Calculations with PBE, performed in CP2K, yield the formation energy, mean nearest-neighbour distance and effective electron mass of the 8 crystals of space group Cm that contain nitrogen listed below. The mean atomic mass is determined by the formula alone and requires no calculation. Whether each of these crystals can be synthesized is not decided by such calculations, and some are known only as computed structures.

| crystal | formation energy (eV/atom) | mean nearest-neighbour distance (Å) | mean atomic mass (u) | electron mass (mₑ) |
|---|---|---|---|---|
| YSc3InN5 | −1.444 | 2.26 | 40.86 | 0.390 |
| GaAlN2 | −0.954 | 1.92 | 31.18 | 0.234 |
| YGaN2 | −0.907 | 2.04 | 46.66 | 0.282 |
| YScGa4N6 | −0.848 | 2.01 | 41.40 | 0.408 |
| ScAlGa4N6 | −0.822 | 1.96 | 36.24 | 0.208 |
| Al2GaInN4 | −0.743 | 1.94 | 36.82 | 0.184 |
| Al5AsP3N | −0.639 | 2.21 | 31.68 | 0.195 |
| ScAlIn4N6 | −0.437 | 2.08 | 51.27 | 0.145 |

The highest formation energy in the table belongs to ScAlIn4N6, with −0.437 eV/atom, and the lowest to YSc3InN5, with −1.444 eV/atom. Crystals with a higher formation energy tend to have a smaller effective electron mass. The tendency does not hold for YScGa4N6 and GaAlN2. With a formation energy of −0.848 eV/atom, YScGa4N6 exceeds GaAlN2 (−0.954 eV/atom), but the effective electron mass of YScGa4N6, 0.408 mₑ, is larger than that of GaAlN2, 0.234 mₑ. A mean formation energy of −1.066 eV/atom is found for the 3 crystals that contain yttrium, and one of −0.719 eV/atom for the rest.